### Computed band gaps of crystals that contain antimony

Collected below are the band gaps of 6 crystals that contain antimony, obtained from PBE0 calculations carried out with the unnamed code. The column for mean atomic mass stands apart from the others, being derived from the formula rather than calculated.

```
crystal               mean atomic mass (u)  band gap (eV)
YSb (rock salt)                     105.33           0.00
InSb (zinc blende)                  118.29           0.91
CoSb3 (skutterudite)                106.05           1.24
Mg3Sb2 (P-3m1)                       63.29           1.30
Al2SbP (P-4m2)                       51.67           1.92
Al2SbP (Pmc2_1)                      51.67           2.15
```

Broadly speaking, band gap and mean atomic mass move in opposite directions: the crystals whose band gap is larger mostly show a lower mean atomic mass. Counter to this trend, the band gap of InSb (0.91 eV) is larger than that of YSb (0.00 eV), and yet the mean atomic mass of InSb (118.29 u) is higher than that of YSb (105.33 u). The largest band gap in the table, 2.15 eV, belongs to Al2SbP (Pmc2_1), whereas YSb has the smallest, 0.00 eV.